# Table of mean nearest-neighbour distance and density for crystals that contain strontium

For 6 crystals that contain strontium, we calculated the mean nearest-neighbour distance and density with PBEsol, using the unnamed code, and gathered the results in the table. The mean atomic mass is simply worked out from the formula, not calculated like the other properties.

<table>
<tr><th>crystal</th><th>mean atomic mass (u)</th><th>mean nearest-neighbour distance (Å)</th><th>density (g/cm³)</th></tr>
<tr><td>Sr2HfTiO6 (Fm-3m)</td><td>49.8</td><td>2.13</td><td>6.47</td></tr>
<tr><td>BaSrNbAlO6 (I4/mmm)</td><td>44.1</td><td>2.10</td><td>5.94</td></tr>
<tr><td>Sr3MnN3 (P6_3/m)</td><td>51.4</td><td>2.11</td><td>4.61</td></tr>
<tr><td>Sr2Ni2S5O (Amm2)</td><td>46.9</td><td>2.28</td><td>4.37</td></tr>
<tr><td>SrMg2Ag (P4/mmm)</td><td>61.0</td><td>3.05</td><td>3.99</td></tr>
<tr><td>SrNiCl6 (R-3m)</td><td>44.9</td><td>2.31</td><td>3.21</td></tr>
</table>

There is a clear tendency here for a higher density to come with a smaller mean nearest-neighbour distance. Not every crystal fits. Sr2HfTiO6 has a density of 6.47 g/cm³ and BaSrNbAlO6 one of 5.94 g/cm³, so the density of Sr2HfTiO6 is higher. Yet the mean nearest-neighbour distance of Sr2HfTiO6 is larger: 2.13 Å against 2.10 Å. Of all the crystals here, Sr2HfTiO6 has the highest density (6.47 g/cm³) and SrNiCl6 the lowest (3.21 g/cm³).